# Results for crystals of space group P-62m that contain germanium: density of states near the Fermi level, lattice parameter c and maximum zone-centre phonon frequency without LO shift

Listed are 8 crystals of space group P-62m that contain germanium with their density of states near the Fermi level, lattice parameter c and maximum zone-centre phonon frequency without LO shift, each calculated with PBEsol in GPAW.

| crystal | DOS within 0.2 eV of the Fermi level (states/eV per atom) | c (Å) | max. phonon at Γ, no LO shift (cm⁻¹) |
|---|---|---|---|
| W6Si2Ge | 0.62 | 3.0564 | 382.81 |
| Ti3Ta3SiGe2 | 0.80 | 3.5631 | 497.69 |
| Ti3Nb3SiGe2 | 0.78 | 3.5646 | 490.09 |
| Pt6SiGe2 | 0.22 | 3.5493 | 328.97 |
| Zr3Ti3SiGe2 | 0.61 | 3.7036 | 438.40 |
| Ni6SiGe2 | 0.32 | 2.8687 | 401.87 |
| Ti6SiGe2 | 0.55 | 3.4685 | 471.86 |
| Pd6SiGe2 | 0.23 | 3.4612 | 367.57 |

The density of states near the Fermi level of Ti3Ta3SiGe2, 0.80 states/eV per atom, is the highest in the table, and that of Pt6SiGe2, 0.22 states/eV per atom, is the lowest. The maximum zone-centre phonon frequency without LO shift and the density of states near the Fermi level tend to increase together across the table. The tendency does not hold for Ti6SiGe2 and W6Si2Ge: the maximum zone-centre phonon frequency without LO shift of Ti6SiGe2 is higher (471.86 cm⁻¹ against 382.81 cm⁻¹), but its density of states near the Fermi level, 0.55 states/eV per atom, is lower than that of W6Si2Ge, 0.62 states/eV per atom. For the 4 crystals that contain titanium, the density of states near the Fermi level averages 0.69 states/eV per atom. The remaining crystals average 0.35 states/eV per atom. In the series Ni6SiGe2 0.32 states/eV per atom, Pd6SiGe2 0.23 states/eV per atom, Pt6SiGe2 0.22 states/eV per atom, one element descends its group and the density of states near the Fermi level declines steadily.